For 9 films that contain molybdenum, the table gives density of states near the Fermi level and work function as calculated with optB88-vdW in CP2K 2026.2. Relaxation of the structures was done separately, with PBEsol.

| crystal | crystal structure | film | DOS within 0.2 eV of the Fermi level (states/eV per atom) | work function (eV) |
|---|---|---|---|---|
| Pt2Mo(001) | Immm | 8.3 Å | 0.913 | 5.7 |
| Ta2W3Mo(010) | Cmm2 | 4.5 Å | 1.099 | 4.8 |
| W3Mo2(010) | Fmmm | 4.5 Å | 0.911 | 4.7 |
| W3Mo4(110) | C2/m | 12.9 Å | 0.740 | 4.6 |
| MoSiGe(110) | I4mm | 11.5 Å | 0.522 | 4.5 |
| WMoSi4(110) | P4/mmm | 6.8 Å | 0.604 | 4.4 |
| VMoN2(11-20) | P-6m2 | 4.2 Å | 0.611 | 4.4 |
| TiMoN(100) | Imma | 8.3 Å | 0.662 | 3.7 |
| BaMo3Te3(0001) | – | 11 Å, Ba at the surface | 0.576 | 3.5 |

The density of states near the Fermi level ranges from 0.522 states/eV per atom for MoSiGe(110) to 1.099 states/eV per atom for Ta2W3Mo(010). The density of states near the Fermi level mostly rises with the work function: a larger work function tends to mean a higher density of states near the Fermi level. Compare MoSiGe(110) with TiMoN(100): work function 4.5 eV against 3.7 eV, density of states near the Fermi level 0.522 states/eV per atom against 0.662 states/eV per atom. The work function of MoSiGe(110) is larger, and still its density of states near the Fermi level is lower. Averaged over the 4 crystals that contain tungsten, the density of states near the Fermi level is 0.839 states/eV per atom, against 0.657 states/eV per atom for the others.